Computed formation energy and band gap for crystals of space group P23 that contain oxygen

We calculated the formation energy and band gap of 6 crystals of space group P23 that contain oxygen with PBEsol, running the calculations in Quantum ESPRESSO. The table gathers the results. One column needs no calculation at all: the mean atomic mass comes straight from the formula.

| crystal | formation energy (eV/atom) | mean atomic mass (u) | band gap (eV) |
|---|---|---|---|
| Li6AsPO8 | −2.10 | 17.22 | 4.42 |
| Na6SbAsO8 | −1.59 | 28.91 | 2.61 |
| In6AsPO8 | −1.16 | 57.68 | 0.23 |
| Au6SbAsO8 | −0.16 | 94.16 | 0.00 |
| Ag6SbAsO8 | −0.53 | 60.74 | 0.00 |
| Ag6AsPO8 | −0.81 | 55.07 | 0.00 |

As a rough rule, crystals with a higher mean atomic mass also tend to have a higher formation energy. In6AsPO8 and Ag6AsPO8 run against this tendency. In6AsPO8 has the higher mean atomic mass of the two (57.68 u and 55.07 u), while its formation energy is lower (−1.16 eV/atom and −0.81 eV/atom). Scanning the formation energy column, you will find the largest value for Au6SbAsO8, at −0.16 eV/atom, and the smallest for Li6AsPO8, at −2.10 eV/atom.